For 7 films with (10-10) faces, the table gives the minimum direct gap, electron affinity and ionisation energy that PW91 calculations in SIESTA yield. The crystal structures come from an earlier relaxation with PBE.

```
crystal            crystal structure             film  minimum direct gap (eV)  electron affinity (eV)  ionisation energy (eV)
Sc2GaN3(10-10)                 P-3m1            5.5 Å                     2.17                   3.177                    5.21
TiTl2As2S6(10-10)                P-3           17.2 Å                     1.13                   4.298                    5.37
Hf3As2S3(10-10)                P-62m            6.2 Å                     0.34                   3.247                    3.40
CdTe(10-10)                 wurtzite            4.0 Å                     1.88                   3.454                    5.33
Li3Al2GaO6(10-10)               P31m            4.6 Å                     2.21                   3.867                    6.08
AlGa5N6(10-10)                  P31m           14.4 Å                     2.00                   3.853                    5.86
Si(10-10)                        R-3  6.1 Å, H-capped                     1.56                   3.617                    5.11
```

When we move to crystals whose electron affinity is larger, the ionisation energy mostly becomes higher too. Compare TiTl2As2S6(10-10) with Li3Al2GaO6(10-10): the electron affinity is 4.298 eV for TiTl2As2S6(10-10) and 3.867 eV for Li3Al2GaO6(10-10), while the ionisation energy is 5.37 eV and 6.08 eV. So the crystal with the larger electron affinity here has the lower ionisation energy.